Calculated density and mean nearest-neighbour distance of crystals of space group P4/mmm

For 13 crystals of space group P4/mmm, the density and mean nearest-neighbour distance were calculated with r2SCAN using the unnamed plane-wave code, and the values are given below. It should be kept in mind that the mean atomic mass is given by the formula alone.

<table>
<tr><th>crystal</th><th>mean atomic mass (u)</th><th>density (g/cm³)</th><th>mean nearest-neighbour distance (Å)</th></tr>
<tr><td>CsKICl</td><td>83.59</td><td>2.9</td><td>3.474</td></tr>
<tr><td>Pb2TeS</td><td>143.51</td><td>7.7</td><td>3.144</td></tr>
<tr><td>NaSc2AgTe4</td><td>91.40</td><td>5.7</td><td>2.956</td></tr>
<tr><td>Ga5Sb4P</td><td>86.66</td><td>6.6</td><td>2.941</td></tr>
<tr><td>Ti4Al5Ag</td><td>43.42</td><td>4.5</td><td>2.818</td></tr>
<tr><td>In2Ru</td><td>110.24</td><td>8.7</td><td>2.739</td></tr>
<tr><td>CuGeTeSe</td><td>85.69</td><td>6.7</td><td>2.720</td></tr>
<tr><td>Sc2Ga8Cu</td><td>64.66</td><td>6.4</td><td>2.682</td></tr>
<tr><td>TaNbP2</td><td>83.95</td><td>8.6</td><td>2.525</td></tr>
<tr><td>Sr2HfPbO6</td><td>65.69</td><td>7.5</td><td>2.240</td></tr>
<tr><td>Sr2HfSnO6</td><td>56.84</td><td>6.9</td><td>2.203</td></tr>
<tr><td>Hf3NbO8</td><td>63.03</td><td>9.8</td><td>2.178</td></tr>
<tr><td>SrTi2SnO6</td><td>39.81</td><td>5.5</td><td>2.115</td></tr>
</table>

A tendency is seen for the mean atomic mass to rise with the mean nearest-neighbour distance: a larger mean nearest-neighbour distance mostly goes with a higher mean atomic mass. An exception is found in CsKICl and In2Ru: the mean nearest-neighbour distance of CsKICl is larger (3.474 Å against 2.739 Å), yet its mean atomic mass is lower (83.59 u against 110.24 u). For CsKICl a mean nearest-neighbour distance of 3.474 Å was obtained, the largest in the set, and for SrTi2SnO6 one of 2.115 Å, the smallest.